## Calculated surface energy, work function and density of states near the Fermi level for films that contain tungsten

The table lists surface energy, work function and density of states near the Fermi level for 6 films that contain tungsten. All values were calculated at the rev-vdW-DF2 level with CP2K.

| crystal | crystal structure | film | surface energy (J/m²) | work function (eV) | DOS within 0.2 eV of the Fermi level (states/eV per atom) |
|---|---|---|---|---|---|
| NbW2(10-10) | CdI2 type | 3.9 Å | 3.55 | 4.6 | 1.10 |
| WSiGe(110) | I4mm | 9.2 Å | 2.16 | 4.7 | 0.62 |
| WSi2(001) | I4/mmm | 15.6 Å | 2.70 | 4.7 | 0.40 |
| WMo2(001) | Fmmm | 20.2 Å | 3.13 | 4.7 | 0.75 |
| WP2(100) | C2/m | 7.4 Å | 1.85 | 5.1 | 0.57 |
| WMo(010) | Cmmm | 11.1 Å | 3.35 | 4.8 | 0.80 |

NbW2(10-10) has the highest density of states near the Fermi level here (1.10 states/eV per atom). WSi2(001) has the lowest (0.40 states/eV per atom). Crystals with a higher density of states near the Fermi level mostly have a higher surface energy as well. The tendency does not hold for WSiGe(110) compared with WSi2(001). WSiGe(110) has the higher density of states near the Fermi level, 0.62 states/eV per atom against 0.40 states/eV per atom. Its surface energy of 2.16 J/m² is still lower than the 2.70 J/m² of WSi2(001).